### Crystals of space group I4mm: Poisson's ratio, elastic constant C13 and Debye temperature

We ran PET-OMat-S in UPET on 13 crystals of space group I4mm. What came out is the Poisson's ratio, elastic constant C13 and Debye temperature you see in the table.

| crystal | Poisson's ratio | C13 (GPa) | elastic Debye temperature (K) |
|---|---|---|---|
| Cu2Au2SnSb | 0.3670 | 77.20 | 192 |
| LaGa3Rh | 0.3640 | 69.23 | 218 |
| ScVHg | 0.3374 | 81.12 | 246 |
| Fe2CoPt2 | 0.3523 | 177.76 | 298 |
| Ni6SiTe2 | 0.3354 | 104.47 | 317 |
| Fe2CoPd2 | 0.3567 | 157.24 | 321 |
| NiCu3Ru | 0.3503 | 154.08 | 363 |
| CoNiRuSi6 | 0.3619 | 137.82 | 414 |
| CoRhRu | 0.2271 | 158.25 | 502 |
| ZrHfCrN3 | 0.2664 | 135.22 | 558 |
| Zr3Hf2CN4 | 0.2463 | 108.02 | 558 |
| Ti2V2Si4As3P | 0.2208 | 74.60 | 573 |
| NbCrWSi6 | 0.1980 | 100.52 | 631 |

- The Poisson's ratio runs from 0.1980 for NbCrWSi6 up to 0.3670 for Cu2Au2SnSb.
- Put the Poisson's ratio next to the Debye temperature. Mostly, when one goes up, the other goes down.
- The trend isn't perfect. Compare CoNiRuSi6 with ScVHg. Poisson's ratio: 0.3619 and 0.3374. Debye temperature: 414 K and 246 K. So CoNiRuSi6 has the higher Poisson's ratio, but its Debye temperature is higher.
- Now group them. Crystals that contain nickel: 3 of them, mean Poisson's ratio 0.3492. All the others: mean Poisson's ratio 0.2936.

One thing to keep in mind. These calculations do not tell us whether every one of these crystals can be made. Some exist only on paper.